### Table of volume per atom, density and transverse speed of sound for crystals of space group R3

Below, 13 crystals of space group R3 are listed together with their volume per atom, density and transverse speed of sound. All values were obtained from calculations with PBEsol in the unnamed code.

| crystal | volume per atom (Å³) | density (g/cm³) | transverse speed of sound (km/s) |
|---|---|---|---|
| LuY3O6 | 14.1 | 6.35 | 3.235 |
| Ru4SiGe3 | 13.8 | 9.79 | 3.073 |
| Si13C | 18.2 | 2.45 | 5.275 |
| YSc2InO6 | 12.5 | 5.19 | 3.634 |
| Ru4Si3Sn | 14.0 | 9.02 | 3.269 |
| Ir4SiGe3 | 14.1 | 14.95 | 2.091 |
| AlGa2InO6 | 10.1 | 6.18 | 3.809 |
| Mg2TiSnO6 | 10.8 | 4.79 | 4.068 |
| GdGa3O6 | 10.7 | 7.16 | 3.085 |
| Co4SiGe3 | 11.6 | 8.64 | 3.325 |
| Fe8Si7Ge | 10.8 | 6.86 | 4.575 |
| Si13Sn | 20.9 | 2.75 | 4.564 |
| Co3IrSi4 | 11.3 | 8.85 | 3.472 |

The highest transverse speed of sound in the table is found for Si13C (5.275 km/s), the lowest for Ir4SiGe3 (2.091 km/s). As a rule, crystals whose density is higher have a lower transverse speed of sound. One departure is seen for Fe8Si7Ge, whose density of 6.86 g/cm³ is higher than the 5.19 g/cm³ of YSc2InO6, while its transverse speed of sound of 4.575 km/s is higher than the 3.634 km/s of YSc2InO6.